## Table of density, mean nearest-neighbour distance and formation energy for crystals of three elements

Using VASP with N12, I obtained density, mean nearest-neighbour distance and formation energy for 6 crystals of three elements. These are listed in the table.

```
crystal   structure  density (g/cm³)  mean nearest-neighbour distance (Å)  formation energy (eV/atom)
MgZn5Se6       Pmm2            4.960                                 2.45                       -0.71
CaPdTe       I4_1md            6.235                                 2.79                       -0.91
BeCu3O4       P-43m            5.569                                 1.75                       -0.93
SrPdTe       I4_1md            6.737                                 2.88                       -1.00
BaCu3O4        Cmmm            5.488                                 2.03                       -1.05
BaPdTe       I4_1md            7.187                                 2.95                       -1.10
```

The largest value of mean nearest-neighbour distance in this set, 2.95 Å, is that of BaPdTe. The smallest, 1.75 Å, is that of BeCu3O4. As a rule, the mean nearest-neighbour distance is larger where the density is higher, though not in every case. This does not hold for BeCu3O4 and MgZn5Se6. Although BeCu3O4 has the higher density (5.569 g/cm³ against 4.960 g/cm³), its mean nearest-neighbour distance of 1.75 Å is smaller than that of MgZn5Se6, 2.45 Å. Down the group, the mean nearest-neighbour distance grows from one member to the next: CaPdTe 2.79 Å, SrPdTe 2.88 Å, BaPdTe 2.95 Å.